The minimum direct gaps of crystals of space group Immm that contain nitrogen

For 7 crystals of space group Immm that contain nitrogen, we calculated the minimum direct gaps with PBE in FLEUR, and the results are listed in the table. The crystal structures were relaxed beforehand with a different method, PBEsol. The mean atomic mass in the table is not a calculated result. It follows directly from the chemical formula.

```
crystal   mean atomic mass (u)  minimum direct gap (eV)
Ga2InN3                   49.4                      0.6
Sc2InN3                   41.1                      1.7
Sc5In2N7                  39.5                      0.9
Al2InN3                   35.1                      2.6
Sc4AlN5                   27.7                      0.8
Sc2AlN3                   26.5                      1.6
Sc2BN3                    23.8                      1.2
```

The largest minimum direct gap in the table belongs to Al2InN3, at 2.6 eV, and the smallest to Ga2InN3, at 0.6 eV. Knowing the minimum direct gap of a crystal here tells you little about its mean atomic mass.